This table contains maximum shift of a host atom, outward shift of the neighbours and defect formation energy of 7 titanium vacancies in crystals that contain sulfur. The values come from r2SCAN+D3(BJ) calculations run in VASP 6.6.1.

```
crystal	crystal structure	defect	max. shift of a host atom (Å)	mean outward shift of neighbours (Å)	defect formation energy (eV)
TiSnTe2S2	P3m1	Ti vacancy, cell of 23 atoms	0.40	0.028	4.4
TiS2	CdI2 type	Ti vacancy, cell of 26 atoms	0.70	0.058	3.0
Ti2SnS6	P-31m	Ti vacancy, cell of 26 atoms	0.80	0.004	5.7
TiMoSeS3	P3m1	Ti vacancy, cell of 23 atoms	0.87	-0.219	5.7
TiSnSeS3	P3m1	Ti vacancy (next to 3 S and 3 Se), cell of 35 atoms	0.99	-0.173	5.7
TiWSe2S2	P-6m2	Ti vacancy, cell of 23 atoms	0.99	0.021	4.7
TiMoS4	P-6m2	Ti vacancy, cell of 23 atoms	1.04	0.001	4.6
```

Outward shift of the neighbours and defect formation energy tend to move in opposite directions here. Crystals with a larger outward shift of the neighbours mostly show a lower defect formation energy. The tendency does not hold for the Ti vacancy in Ti2SnS6 compared with the Ti vacancy in TiMoS4. With outward shift of the neighbours values of 0.004 Å and 0.001 Å, their defect formation energies are 5.7 eV and 4.6 eV, so the defect formation energy of the Ti vacancy in Ti2SnS6 is higher. Conditions: neutral defects, energies relative to the pure elements as the source and sink of atoms.